**Point defects in crystals that contain mercury: calculated distance to the site's neighbours and change in volume per atom**

The table below lists the distance to the site's neighbours and change in volume per atom of 19 point defects in crystals that contain mercury, all calculated with PBEsol in the unnamed plane-wave code.

```
crystal        crystal structure                      defect  mean distance to neighbours (Å)  change in volume (%)
MgCd2Hg2Te5                I-4m2  Sb-doped, cell of 30 atoms                            2.726                 -0.31
Ag2HgGeTe3S                   Cm   P-doped, cell of 32 atoms                            2.360                 -0.05
Ag2HgSiTe2Se2                 C2  Li-doped, cell of 32 atoms                            2.656                 -0.92
HgSe                 zinc blende  Bi-doped, cell of 32 atoms                            2.781                  1.51
GaCuHg2S4                    I-4                      10% Ag                            2.496                 -0.70
Ga2HgSe4                     I-4                    12.5% Bi                            2.758                  3.61
Zn4Hg2Te3Se3                P3m1   I-doped, cell of 36 atoms                            3.016                  2.06
CuAgHgSnTe4                  I-4  Pd-doped, cell of 40 atoms                            2.586                  0.39
ZnCdHgTe3                     P1  As-doped, cell of 36 atoms                            2.487                 -1.51
CdHgTeS                      R3m  Bi-doped, cell of 28 atoms                            2.796                  0.32
Cd5HgSeS5                   P31m                    6.67% As                            2.564                  0.58
HgS                  zinc blende                    12.5% Cl                            2.835                  3.61
Ag2HgSnSe2S2                  C2  Br-doped, cell of 32 atoms                            2.870                  2.20
Ac4LiHgGe2                  R-3m                      25% Ba                            3.392                  1.71
ZnCd3HgSe5                    Cm  Bi-doped, cell of 40 atoms                            2.780                  1.25
Cu2HgSiTe4                 I-42m  Au-doped, cell of 40 atoms                            2.704                 -0.92
MgHgS2                        Cm  Zn-doped, cell of 32 atoms                            2.336                 -0.98
HgGeSb2                      R3m  Sn-doped, cell of 28 atoms                            2.759                 -0.42
ZnCdHg4Se6                    Cm                     16.7% P                            2.421                 -3.00
```

Across the table, the distance to the site's neighbours was generally larger for crystals whose change in volume per atom was larger. Cd5HgSeS5 with 6.67% As did not follow this tendency. Its change in volume per atom was larger than that of Sn-doped HgGeSb2 (0.58 % against -0.42 %), yet its distance to the site's neighbours was smaller, at 2.564 Å against 2.759 Å. In this set, the distance to the site's neighbours was largest for Ac4LiHgGe2 with 25% Ba, with 3.392 Å, and smallest for Zn-doped MgHgS2, with 2.336 Å.